### Crystals that contain germanium: band gaps

Below are the band gaps of 9 crystals that contain germanium. They were calculated, not measured. The method was HSE06@PBE, and the program was GPAW 26.7.0. The calculations used structures relaxed earlier with r2SCAN. The mean atomic mass was taken from the formula. The calculations do not affect it.

```
crystal     structure  band gap (eV)  mean atomic mass (u)
GeC              P3m1           2.67                    42
HfGe3O8          P2/m           3.42                    44
ZrSi2GeO8        C2/m           5.15                    29
Ca3GeSe4         Pmmm           1.92                    64
GeO2           P3_221           5.37                    35
Ge3N4           Fd-3m           3.35                    39
Si3Ge3N8           C2           4.52                    30
ZnCdSiGeO6         R3           4.21                    37
Si3Ge5Sn2          C2           0.96                    68
```

GeO2 has the largest band gap of the table, 5.37 eV. Si3Ge5Sn2 has the smallest, 0.96 eV. Where the band gap is larger, the mean atomic mass is mostly lower. HfGe3O8 and GeC go against this tendency. HfGe3O8 has the larger band gap, 3.42 eV against 2.67 eV. Yet its mean atomic mass is higher, 44 u against 42 u. Taken together, the 4 crystals that contain oxygen average 4.54 eV in band gap. The remaining crystals average 2.68 eV.